## Table of elastic constant C44, band gap, elastic constant C33 and elastic constant C11: crystals that contain chlorine

The following table holds 7 crystals that contain chlorine together with their elastic constant C44, band gap, elastic constant C33 and elastic constant C11, all calculated by me with PBE in VASP.

```
crystal     structure  C44 (GPa)  band gap (eV)  C33 (GPa)  C11 (GPa)
CsBaBr2Cl      P4/mmm          3            4.1      40.93         36
Cs2CdCl4       I4/mmm          5            3.1      30.61         31
Cd2AsCl          P3m1          5            0.0      21.46         49
ZnCl2           I-42d          8            4.1      17.31         12
RbLaCl4          R-3m         11            4.0      26.77         37
Mg2CdBiCl3     P4/mmm         17            0.0      88.22         73
Mg4PCl5         P-62m         17            2.6      82.37         46
```

In most cases, the crystal with the higher elastic constant C11 has the smaller band gap. One counterexample is CsBaBr2Cl compared with Cs2CdCl4. Its elastic constant C11 is higher (36 GPa versus 31 GPa), while its band gap is larger (4.1 eV versus 3.1 eV). Averaged over the 3 crystals that contain cadmium, the band gap is 1.0 eV. The remaining crystals average 3.7 eV.